Below are 16 crystals that contain nitrogen. Their mean nearest-neighbour distance and band gap come from PBE+D3(BJ) calculations carried out in SIESTA. A band gap from PBE+D3(BJ) is typically smaller than the measured one.

```
crystal,structure,mean nearest-neighbour distance (Å),band gap (eV)
BN,zinc blende,1.568,4.6
AlB3N4,P-43m,1.640,3.6
AlBN2,P-4m2,1.694,3.1
Si3N4,I-43d,1.751,4.0
MgSiN2,P3m1,1.793,1.5
Si3N4,Fd-3m,1.810,3.3
MgSiN2,Pna2_1,1.832,4.2
AlN,zinc blende,1.896,3.3
GaBAsN,P-6m2,1.911,0.0
InAlN2,Cm,1.982,1.2
CaLi4N2,I4_1/amd,2.021,1.4
MgSnN2,P3m1,2.067,0.0
Sn3N4,I-43d,2.106,0.5
AlIn3As3N,P3m1,2.377,0.0
Ca2NCl,R-3m,2.550,2.4
In2IN,R3m,2.662,0.0
```

In2IN has the largest mean nearest-neighbour distance in the table, 2.662 Å, and BN the smallest, 1.568 Å. Crystals with a larger mean nearest-neighbour distance mostly have a smaller band gap.

For Ca2NCl and GaBAsN, the mean nearest-neighbour distance is 2.550 Å and 1.911 Å, and the band gap is 2.4 eV and 0.0 eV. Here the crystal with the larger mean nearest-neighbour distance has the larger band gap, against the tendency. MgSiN2 (Pna2_1) and AlBN2 also do not follow the rule. Judged by mean nearest-neighbour distance, MgSiN2 (Pna2_1) ranks above AlBN2 (1.832 Å against 1.694 Å), whereas its band gap is larger than that of AlBN2, at 4.2 eV compared with 3.1 eV. AlN and GaBAsN show that a similar mean nearest-neighbour distance need not mean a similar band gap. The mean nearest-neighbour distances are 1.896 Å and 1.911 Å, the band gaps 3.3 eV and 0.0 eV.